### A table of elastic constant C12 and mean nearest-neighbour distance for crystals of space group P3m1 that contain sulfur

We calculated the elastic constant C12 and mean nearest-neighbour distance of 13 crystals of space group P3m1 that contain sulfur with PET-OMAD-S, using UPET, and collected the results in the table.

\begin{tabular}{lrr}
\hline
crystal & C12 (GPa) & mean nearest-neighbour distance (Å) \\
\hline
MgCu2SeS2 & 65 & 2.30 \\
ScCuS2 & 60 & 2.32 \\
Zn3CdS4 & 53 & 2.34 \\
Zn3CdSe2S2 & 48 & 2.40 \\
Zn2CdS3 & 48 & 2.35 \\
Hg2SeS & 48 & 2.57 \\
Mg3Cd3Se2S4 & 47 & 2.50 \\
Zn2HgS3 & 47 & 2.35 \\
MgHg2SeS2 & 46 & 2.51 \\
Zn2Cd4TeS5 & 45 & 2.45 \\
Mg3Cd3Se5S & 44 & 2.56 \\
Zn3HgTe2S2 & 39 & 2.46 \\
Bi8Se3S & 34 & 2.99 \\
\hline
\end{tabular}

In most cases a crystal with a larger mean nearest-neighbour distance than another has a lower elastic constant C12. One pair that goes against it is Hg2SeS (mean nearest-neighbour distance 2.57 Å, elastic constant C12 48 GPa) and Zn2Cd4TeS5 (mean nearest-neighbour distance 2.45 Å, elastic constant C12 45 GPa). Hg2SeS has the larger mean nearest-neighbour distance, yet its elastic constant C12 is higher. Start with the extremes: the elastic constant C12 is highest for MgCu2SeS2, at 65 GPa, and lowest for Bi8Se3S, at 34 GPa.